**Comparison of outward shift of the neighbours and maximum shift of a host atom across phosphorus vacancies in crystals that contain phosphorus**

Listed below are the outward shift of the neighbours and maximum shift of a host atom of 10 phosphorus vacancies in crystals that contain phosphorus. None of the values is taken from experiment: each was calculated with r2SCAN, with the unnamed plane-wave code used for the runs.

| crystal | crystal structure | defect | mean outward shift of neighbours (Å) | max. shift of a host atom (Å) |
|---|---|---|---|---|
| TaNb3AsP3 | Cm | P vacancy (site 3 of 3), cell of 23 atoms | 0.02 | 0.05 |
| NbP | I4_1md | P vacancy, +1% biaxial strain in the (001) plane, cell of 35 atoms | 0.02 | 0.06 |
| Ta2WMoP4 | Amm2 | P vacancy (next to 1 Mo, 4 Ta and 1 W), cell of 23 atoms | 0.01 | 0.07 |
| WP2 | C2/m | P vacancy (8-fold site), cell of 35 atoms | 0.00 | 0.14 |
| Al4CdP4Se | R3m | P vacancy (site 2 of 4), cell of 39 atoms | -0.14 | 0.34 |
| AlGa5As3P3 | Pm | P vacancy (site 1 of 3), cell of 23 atoms | -0.11 | 0.51 |
| In5Sb2P3 | R3m | P vacancy (site 3 of 3), cell of 29 atoms | -0.18 | 0.52 |
| In3SbAsP | Imm2 | P vacancy, cell of 29 atoms | -0.28 | 0.53 |
| CuP2 | P2_1/c | P vacancy (5-fold site), cell of 23 atoms | -0.08 | 1.22 |
| Al3In3Sb2AsP3 | Pmm2 | P vacancy (next to 3 Al and 1 In), cell of 47 atoms | -0.45 | 2.49 |

On the whole, a larger maximum shift of a host atom is accompanied by a smaller outward shift of the neighbours, though some exceptions occur. The trend does not hold for the P vacancy in CuP2 and the P vacancy in Al4CdP4Se: although the P vacancy in CuP2 has the larger maximum shift of a host atom of the two (1.22 Å against 0.34 Å), its outward shift of the neighbours of -0.08 Å is larger than the -0.14 Å of the P vacancy in Al4CdP4Se. At one end of the range lies the P vacancy in Al3In3Sb2AsP3, whose maximum shift of a host atom of 2.49 Å is the largest in the table. At the other end lies the P vacancy in TaNb3AsP3, with 0.05 Å.